The table below lists the surface energy and work function of 9 films that contain gold, all calculated with r2SCAN in VASP.

```
crystal          crystal structure    film  surface energy (J/m²)  work function (eV)
AuPd2Te6(11-20)              P-31m  14.2 Å                  0.267               4.645
AuSn(110)                   P4/mmm  19.5 Å                  0.423               4.364
In8Ag3Au(111)                Pm-3m   7.6 Å                  0.571               4.005
CuAuSnBi(11-20)               P3m1   6.5 Å                  0.650               4.497
NiAuSn(001)                 I4/mmm  18.8 Å                  0.750               4.530
LaAu(010)                     Cmcm  11.4 Å                  0.782               2.761
AuO(110)                    P2_1/c  10.9 Å                  1.151               6.461
LaCuAuGe2(100)               I-4m2   4.3 Å                  1.167               4.052
MgGaAu2(10-10)            P6_3/mmc   3.8 Å                  1.230               4.261
```

Of all the crystals listed, MgGaAu2(10-10) has the highest surface energy (1.230 J/m²) and AuPd2Te6(11-20) the lowest (0.267 J/m²). Within this table, the work function and the surface energy show no clear relation to each other. A similar work function, 4.005 eV for In8Ag3Au(111) and 4.052 eV for LaCuAuGe2(100), does not mean a similar surface energy here: the values are 0.571 J/m² and 1.167 J/m².